## Table of density of states near the Fermi level, maximum shift of a host atom, outward shift of the neighbours and defect formation energy for point defects in crystals that contain titanium

For 15 point defects in crystals that contain titanium, the density of states near the Fermi level, maximum shift of a host atom, outward shift of the neighbours and defect formation energy listed here were obtained from calculations with r2SCAN+D3(BJ), carried out in the unnamed code.

| crystal | crystal structure | defect | DOS within 0.4 eV of the Fermi level (states/eV per atom) | max. shift of a host atom (Å) | mean outward shift of neighbours (Å) | defect formation energy (eV) |
|---|---|---|---|---|---|---|
| ZrTiH2 | Pmmm | Ti vacancy, cell of 31 atoms | 0.54 | 0.1 | −0.1 | 2.96 |
| Zr3TiTe7Se | P3m1 | Ti-on-Te antisite (site 6 of 7), cell of 36 atoms | 0.57 | 0.2 | −0.1 | 3.77 |
| TiNbS4 | P-6m2 | Ti-on-Nb antisite, cell of 24 atoms | 0.41 | 0.1 | 0.0 | −0.26 |
| TiTaAl2 | P4/mmm | Al vacancy, cell of 31 atoms | 0.59 | 0.1 | 0.0 | 3.29 |
| Ti3Al8W | Amm2 | Al-on-Ti antisite (site 3 of 3), cell of 36 atoms | 0.46 | 0.1 | 0.0 | 1.63 |
| ZrTiInN | P-6m2 | In vacancy (next to 6 In and 6 Ti), cell of 31 atoms | 0.51 | 0.1 | 0.0 | 2.64 |
| ZrTi2N3 | I4/mmm | N vacancy (next to 2 Ti and 4 Zr), cell of 29 atoms | 0.40 | 0.1 | 0.0 | 3.49 |
| Ti8C5 | R-3m | C vacancy (site 1 of 3), cell of 25 atoms | 0.57 | 0.1 | 0.1 | 0.88 |
| TiNb2PtS8 | P3m1 | Pt-on-S antisite (site 2 of 8), cell of 36 atoms | 0.39 | 0.1 | 0.1 | 2.37 |
| TiPt2SnSe8 | P3m1 | Ti-on-Pt antisite (site 1 of 2), cell of 36 atoms | 0.24 | 0.1 | 0.1 | −1.79 |
| Ti3CN2 | P-3m1 | C vacancy, cell of 23 atoms | 0.37 | 0.1 | 0.1 | 1.54 |
| ZrTi4N5 | C2/m | Ti vacancy (site 1 of 2), cell of 29 atoms | 0.29 | 0.1 | 0.1 | 3.06 |
| TiTaMo2S8 | Pmm2 | S vacancy (next to 2 Mo and 1 Ti), cell of 23 atoms | 0.39 | 0.5 | 0.2 | 2.47 |
| TiMoTe2Se2 | P3m1 | Te vacancy (next to 3 Ti), cell of 23 atoms | 0.21 | 1.0 | 0.3 | 0.83 |
| Hf4TiSe8S2 | P3m1 | Se vacancy (site 3 of 8), cell of 44 atoms | 0.21 | 0.3 | 0.3 | 4.09 |

A tendency is apparent: the outward shift of the neighbours is mostly smaller in those crystals where the density of states near the Fermi level is higher. An exception is found in the C vacancy in Ti8C5 and the N vacancy in ZrTi2N3. The density of states near the Fermi level of the C vacancy in Ti8C5 is higher (0.57 states/eV per atom against 0.40 states/eV per atom), but its outward shift of the neighbours, at 0.1 Å, is larger than that of the N vacancy in ZrTi2N3, at 0.0 Å.

The Al vacancy in TiTaAl2 and the Ti vacancy in ZrTiH2 also run counter to the general trend: with 0.59 states/eV per atom against 0.54 states/eV per atom, the Al vacancy in TiTaAl2 has the higher density of states near the Fermi level, while its outward shift of the neighbours (0.0 Å) is larger than that of the Ti vacancy in ZrTiH2 (−0.1 Å). Taking separately the 4 crystals that contain selenium, one obtains a mean density of states near the Fermi level of 0.31 states/eV per atom. The remaining crystals give 0.45 states/eV per atom.

The energies given here are for neutral defects and assume exchange of atoms with the pure elements.